## Calculated effective electron mass and minimum direct gap of crystals that contain lithium

This table lists the effective electron mass and minimum direct gap of 14 crystals that contain lithium, which I calculated with PBE in CP2K. I took the crystal structures as relaxed with PBEsol and did not relax them again. The mean atomic mass follows from the chemical formula alone, so it is not a computed result.

| crystal | electron mass (mₑ) | mean atomic mass (u) | minimum direct gap (eV) |
|---|---|---|---|
| Na2LiAlH6 (Fm-3m) | 0.543 | 8.6 | 2.910 |
| NaLi4F5 (I4/mmm) | 0.848 | 14.6 | 7.966 |
| Li8SiGeO8 (Amm2) | 0.639 | 15.8 | 4.633 |
| LiPN2 (I-42d) | 0.451 | 16.5 | 4.674 |
| Li6AsClO5 (F-43m) | 0.571 | 17.8 | 3.849 |
| Li8SnO6 (R-3) | 0.596 | 18.0 | 4.039 |
| NaLiAl2O4 (C2/m) | 0.442 | 18.5 | 5.606 |
| Li2BiAsO6 (R3) | 0.475 | 39.4 | 1.881 |
| Li2TaSbO6 (R-3) | 0.634 | 41.3 | 3.390 |
| CaLi2Ta2O7 (I4/mmm) | 0.436 | 44.0 | 2.777 |
| Li2PbO3 (Cmc2_1) | 0.465 | 44.8 | 1.278 |
| SrLi2Ta2O7 (I4/mmm) | 0.433 | 47.9 | 2.754 |
| Li2Ta2PbO7 (I4/mmm) | 0.462 | 57.9 | 2.967 |
| NaLiIn2Se4 (I-4) | 0.215 | 71.9 | 1.578 |

I find the largest minimum direct gap for NaLi4F5 (7.966 eV) and the smallest minimum direct gap for Li2PbO3 (1.278 eV). Most crystals with a higher mean atomic mass come out with a smaller minimum direct gap. Compare NaLiAl2O4 with Na2LiAlH6. With 18.5 u against 8.6 u, NaLiAl2O4 has a higher mean atomic mass, yet its minimum direct gap of 5.606 eV is larger than the 2.910 eV of Na2LiAlH6. Li2Ta2PbO7 is a further exception when compared with Li2BiAsO6. Its mean atomic mass of 57.9 u is higher than the 39.4 u of Li2BiAsO6, and still its minimum direct gap of 2.967 eV is larger than the 1.881 eV of Li2BiAsO6.